This table holds calculated lattice parameter b, density of states near the Fermi level, mean nearest-neighbour distance and lattice parameter c for 6 crystals of space group Pnma that contain silicon. The method is PBE, and the program is VASP.

```
crystal  b (Å)  DOS within 0.2 eV of the Fermi level (states/eV per atom)  mean nearest-neighbour distance (Å)  c (Å)
PtSi     3.636                                                        0.2                                2.437   5.98
RuSi     2.971                                                        0.7                                2.453   6.37
HfSi     3.792                                                        0.2                                2.590   5.25
ZrSi     3.804                                                        0.3                                2.610   5.32
CeSi     3.889                                                        2.9                                2.755   5.85
LaSi     4.009                                                        0.9                                2.831   6.05
```

The mean nearest-neighbour distance is mostly larger where the density of states near the Fermi level is higher. Compare RuSi with HfSi. With 0.7 states/eV per atom, RuSi has the higher density of states near the Fermi level (against 0.2 states/eV per atom), yet its mean nearest-neighbour distance of 2.453 Å is smaller than the 2.590 Å of HfSi.